UPET calculations at the PET-OMAD-S level supplied the Young's modulus, longitudinal speed of sound, Debye temperature and volume per atom of the 16 crystals of space group Pm-3m collected here.

```
crystal   Young's modulus (GPa)  longitudinal speed of sound (km/s)  elastic Debye temperature (K)  volume per atom (Å³)
Ti3TaC4                     425                                 8.0                          726.1                10.162
Sc3AlC                      192                                 8.0                          630.5                17.828
Zr3NbC4                     374                                 7.8                          665.6                12.221
Zr4CN3                      352                                 7.6                          637.4                12.010
ScIn3N4                     271                                 6.6                          542.5                12.268
Hf3TiC4                     387                                 6.3                          545.9                11.744
Ti3PbB                      174                                 5.4                          398.4                16.052
Sc4SbAs3                    112                                 5.2                          349.6                21.084
Na8SeO3                      54                                 5.1                          374.9                17.038
BaCd3F8                      56                                 4.5                          251.8                14.512
Ba3SrS4                      65                                 4.3                          260.2                30.724
K4ClF3                       35                                 4.3                          291.1                22.617
RbK3F4                       42                                 4.3                          290.9                19.686
K4Cl3F                       28                                 4.1                          251.9                28.207
Pb4SeS3                      64                                 3.3                          197.3                26.430
Sr3PbTe4                     50                                 3.3                          187.6                35.418
```

A higher longitudinal speed of sound generally goes with a higher Young's modulus here, although individual crystals may not follow it. The rule does not hold for every pair. Sc3AlC has a higher longitudinal speed of sound than Hf3TiC4 (8.0 km/s against 6.3 km/s), yet a lower Young's modulus (192 GPa against 387 GPa). K4ClF3 and Pb4SeS3 break the pattern as well. At 4.3 km/s, K4ClF3 has the higher longitudinal speed of sound of the two, compared with 3.3 km/s for Pb4SeS3, and its Young's modulus is nevertheless lower, at 35 GPa against 64 GPa. No other crystal in the table reaches the Young's modulus of Ti3TaC4, 425 GPa, and none falls below that of K4Cl3F, 28 GPa.